Calculated elastic constant C44 and Young's modulus are given for 15 crystals of space group P4/mmm that contain chlorine, using PET-MAD-S 1.6 as implemented in UPET 0.3.1.

```
crystal     C44 (GPa)  Young's modulus (GPa)
Li2ClF             29                   72.0
Sc2PBrCl2          25                  100.6
NaAgCl2            10                   35.3
Cs2ScAgCl6          9                   31.9
NaCuICl             9                   39.4
Cs2AuAsCl6          9                   33.1
Cs2GeSnCl6          9                   32.8
NaAgICl             8                   32.7
Cs2AuSbCl6          7                   26.2
Rb4HCl3             6                   23.0
CsKClF              6                   23.2
K5ICl4              6                   20.7
Cs5ICl4             5                   16.1
CsSnBrCl2           5                   26.0
Rb5ICl4             4                   17.5
```

A higher elastic constant C44 mostly goes with a higher Young's modulus, though not in every case. An exception is K5ICl4, whose elastic constant C44 of 6 GPa exceeds that of CsSnBrCl2 (5 GPa), yet whose Young's modulus (20.7 GPa) is lower than that of CsSnBrCl2 (26.0 GPa).